Work function and density of states near the Fermi level calculated for films with (001) faces

The table lists the work function and density of states near the Fermi level of 6 films with (001) faces, calculated with r2SCAN+rVV10 in VASP 6.6.1. The structures used here had been relaxed with PBEsol in a previous step.

<table>
<tr><th>crystal</th><th>crystal structure</th><th>film</th><th>work function (eV)</th><th>DOS within 0.2 eV of the Fermi level (states/eV per atom)</th></tr>
<tr><td>Pt2Mo(001)</td><td>Immm</td><td>16.5 Å</td><td>5.58</td><td>0.72</td></tr>
<tr><td>V4GaS8(001)</td><td>F-43m</td><td>9.5 Å</td><td>5.26</td><td>0.54</td></tr>
<tr><td>Ta3Pt2Si3Ge(001)</td><td>–</td><td>13 Å, Pt at the surface</td><td>4.96</td><td>0.51</td></tr>
<tr><td>AlMoB(001)</td><td>Cmcm</td><td>7.7 Å</td><td>4.50</td><td>0.46</td></tr>
<tr><td>TiSiGe(001)</td><td>C2/c</td><td>10.8 Å</td><td>4.02</td><td>0.60</td></tr>
<tr><td>Zr2N(001)</td><td>rutile</td><td>6.6 Å</td><td>3.13</td><td>0.81</td></tr>
</table>

Of the crystals listed, Zr2N(001) has the highest density of states near the Fermi level (0.81 states/eV per atom) and AlMoB(001) the lowest (0.46 states/eV per atom). No clear link between the work function and the density of states near the Fermi level is apparent in these data.